**Calculated density of states near the Fermi level, work function and net spin moment per atom of films that contain manganese**

Calculations with AM05 in SIESTA supply the density of states near the Fermi level, work function and net spin moment per atom of the 7 films that contain manganese gathered in the following table. Prior to the calculations, PBEsol was used to relax the crystal structures.

```
crystal         crystal structure    film  DOS within 0.2 eV of the Fermi level (states/eV per atom)  work function (eV)  net moment per atom (μB)
MnFeTe2(10-10)              P-3m1  10.6 Å                                                       0.84                4.45                     1.272
MnInNi2(110)              Heusler   4.2 Å                                                       0.70                4.24                     1.118
MnSi(001)                   P2_13   8.9 Å                                                       0.60                4.11                     0.751
MnNiTe2(11-20)               R-3m   5.7 Å                                                       0.54                3.84                     0.891
RbMnTe2(100)                I-4m2   8.6 Å                                                       0.40                3.73                     0.999
Mn2AsP(010)                Pmc2_1  11.8 Å                                                       0.63                3.37                     0.890
LaMnSi(100)                P4/nmm  10.0 Å                                                       0.81                2.43                     0.571
```

- A larger work function is, for the most part, accompanied by a larger net spin moment per atom.
- An exception appears with MnSi(001) and RbMnTe2(100). Although MnSi(001) has the larger work function (4.11 eV against 3.73 eV), its net spin moment per atom of 0.751 μB is smaller than the 0.999 μB of RbMnTe2(100).
- Across the table, the net spin moment per atom is largest for MnFeTe2(10-10) (1.272 μB) and smallest for LaMnSi(100) (0.571 μB).
- Among the 3 crystals that contain tellurium, the mean net spin moment per atom is 1.054 μB, compared with 0.833 μB for the remaining ones.